For 16 crystals of space group P4/mmm that contain silver, the Fermi velocities were calculated with PBEsol, using FLEUR MaX-R8.1, and the results are collected in the following table. No calculation is needed for the mean atomic mass, which is determined by the formula of each crystal.

| crystal | mean atomic mass (u) | mean Fermi velocity (×10⁵ m/s) |
|---|---|---|
| Ag2PtIr | 151 | 3.59 |
| TiAgPt2 | 136 | 2.13 |
| TiAgIr2 | 135 | 3.12 |
| TaNbAg2 | 122 | 4.95 |
| Cu2AgIr | 107 | 5.02 |
| SrIn2Ag | 106 | 6.96 |
| SrCd2Ag | 105 | 5.66 |
| TaCo2Ag | 102 | 4.24 |
| NbAg | 100 | 5.55 |
| CoCuAg2 | 85 | 3.26 |
| Cu2AgRh | 84 | 4.54 |
| SrZn2Ag | 82 | 5.13 |
| Co2Ag | 75 | 2.31 |
| TiGa2Ag | 74 | 4.88 |
| NiCu2Ag | 73 | 4.75 |
| Ca2CoAg | 62 | 2.58 |

The highest Fermi velocity in the table is found for SrIn2Ag, at 6.96 ×10⁵ m/s, and the lowest Fermi velocity for TiAgPt2, at 2.13 ×10⁵ m/s. No clear relation between the Fermi velocity and the mean atomic mass can be seen in this table. The crystals TaNbAg2 and TiGa2Ag have nearly the same Fermi velocity (4.95 ×10⁵ m/s and 4.88 ×10⁵ m/s), yet their values of mean atomic mass differ clearly: 122 u against 74 u.